# Crystals that contain beryllium and their minimum direct gaps

The table lists 7 crystals that contain beryllium together with their minimum direct gaps, as calculated with G0W0@PBE in VASP 6.6.1. For the geometry, we relied on structures relaxed earlier with r2SCAN. Unlike the other columns, the mean atomic mass comes straight from the formula rather than from the calculations.

| crystal | mean atomic mass (u) | minimum direct gap (eV) |
|---|---|---|
| BeO (P4_2/mnm) | 12.5 | 9.98 |
| MgBe2N2 (P-3m1) | 14.1 | 6.83 |
| BeS (P4_2/mnm) | 20.5 | 5.47 |
| BeTeO4 (I-4) | 33.4 | 5.88 |
| CaBe2As2 (P-3m1) | 41.6 | 2.38 |
| BeSe (P4_2/mnm) | 44.0 | 4.64 |
| BeHgS2 (R3m) | 68.4 | 1.61 |

On the whole, the minimum direct gap goes down as the mean atomic mass goes up, although some crystals may not fit the trend. The trend does not hold for BeTeO4 compared with BeS. With 33.4 u against 20.5 u, BeTeO4 has the higher mean atomic mass, but its minimum direct gap of 5.88 eV is larger than that of BeS, which is 5.47 eV.

For BeO 9.98 eV, BeS 5.47 eV, BeSe 4.64 eV, with one element swapped for the next one down the group, the minimum direct gap decreases step by step. The minimum direct gap ranges from 1.61 eV for BeHgS2 up to 9.98 eV for BeO.